### The densities of states near the Fermi level of crystals of three elements from calculation

The following table reports calculated values of the densities of states near the Fermi level for 11 crystals of three elements, obtained at the r2SCAN+rVV10 level in VASP. The geometries entering these calculations stem from an earlier relaxation with r2SCAN. Unlike the other entries, the mean atomic mass is taken from the formula rather than from the calculations.

| crystal | structure | mean atomic mass (u) | DOS within 0.2 eV of the Fermi level (states/eV per atom) |
|---|---|---|---|
| Ti2Nb3Mo3 | Pmm2 | 83 | 1.175 |
| Hf2NbO6 | P-3m1 | 61 | 0.684 |
| TaWSi | Ima2 | 131 | 0.648 |
| Al3Ni2Cu3 | C2/m | 49 | 0.322 |
| Hf4CN3 | Pm-3m | 96 | 0.257 |
| SrRuO3 | I4/mcm | 47 | 0.249 |
| HfMoN2 | C2/m | 76 | 0.206 |
| Sr2PbO3 | Immm | 72 | 0.133 |
| Zr3Hf2C5 | R-3m | 69 | 0.128 |
| Ga4AsN3 | P3m1 | 49 | 0.097 |
| Si5GePb2 | Cm | 78 | 0.069 |

The density of states near the Fermi level spans the range from 0.069 states/eV per atom for Si5GePb2 to 1.175 states/eV per atom for Ti2Nb3Mo3. Knowing the density of states near the Fermi level of a crystal in this set says little about its mean atomic mass, since the two vary without any evident pattern.